Minimum direct gaps of crystals that contain tellurium

The minimum direct gaps of 9 crystals that contain tellurium in this table come from HSE06 calculations in VASP 6.6.1. The structures used here are r2SCAN relaxations. The atomic mass column is taken from the chemical formula alone.

\begin{tabular}{lrr}
\hline
crystal & minimum direct gap (eV) & mean atomic mass (u) \\
\hline
Pb5Te4Se (I4/mmm) & 0.943 & 162.54 \\
Cd3Hg3Te5Se (P3m1) & 0.486 & 138.00 \\
ZnHgTeSe (P3m1) & 0.202 & 118.14 \\
BeCd5Te4Se2 (P3m1) & 1.108 & 103.28 \\
NaIn2CuTe2Se2 (C2) & 1.214 & 91.16 \\
Li2CdGeTe4 (I-42m) & 1.579 & 88.66 \\
MgTe (R3m) & 3.279 & 75.95 \\
Be2TeSe (I-42d) & 2.973 & 56.15 \\
Al2Cu2TeS3 (C2) & 2.400 & 50.60 \\
\hline
\end{tabular}

A smaller minimum direct gap is mostly found in crystals whose mean atomic mass is higher. Pb5Te4Se does not fit this trend. Its mean atomic mass is higher than that of ZnHgTeSe (162.54 u against 118.14 u), yet its minimum direct gap is larger (0.943 eV against 0.202 eV). MgTe is also an exception. Its mean atomic mass is higher than that of Al2Cu2TeS3 (75.95 u against 50.60 u), yet its minimum direct gap is larger (3.279 eV against 2.400 eV). Split by whether they contain selenium, the crystals give mean minimum direct gap values of 1.154 eV (6 crystals) and 2.419 eV (the rest). MgTe has the largest minimum direct gap in the table, 3.279 eV, and ZnHgTeSe the smallest, 0.202 eV.